This table holds calculated Young's modulus and longitudinal speed of sound for 10 crystals of two elements, obtained with PW91 in VASP.

<table>
<tr><th>crystal</th><th>structure</th><th>Young's modulus (GPa)</th><th>longitudinal speed of sound (km/s)</th></tr>
<tr><td>NaBi</td><td>P4/mmm</td><td>38.95</td><td>2.7</td></tr>
<tr><td>GeSe</td><td>rock salt</td><td>106.61</td><td>4.6</td></tr>
<tr><td>GaAs</td><td>zinc blende</td><td>99.97</td><td>4.8</td></tr>
<tr><td>SiGe</td><td>NiAs type</td><td>69.33</td><td>4.8</td></tr>
<tr><td>FeNi3</td><td>Cu3Au type</td><td>243.70</td><td>6.1</td></tr>
<tr><td>SiGe</td><td>zinc blende</td><td>131.92</td><td>6.2</td></tr>
<tr><td>AlNi</td><td>CsCl type</td><td>184.96</td><td>6.6</td></tr>
<tr><td>Ni3Si</td><td>Cu3Au type</td><td>261.12</td><td>6.6</td></tr>
<tr><td>ZrN</td><td>rock salt</td><td>376.49</td><td>7.9</td></tr>
<tr><td>VN</td><td>rock salt</td><td>415.60</td><td>9.3</td></tr>
</table>

Where the longitudinal speed of sound was higher, the Young's modulus was usually higher too. One exception was SiGe (NiAs type): its longitudinal speed of sound was higher than that of GeSe (4.8 km/s against 4.6 km/s), yet its Young's modulus was lower (69.33 GPa against 106.61 GPa). VN had the highest Young's modulus, 415.60 GPa, and NaBi the lowest, 38.95 GPa.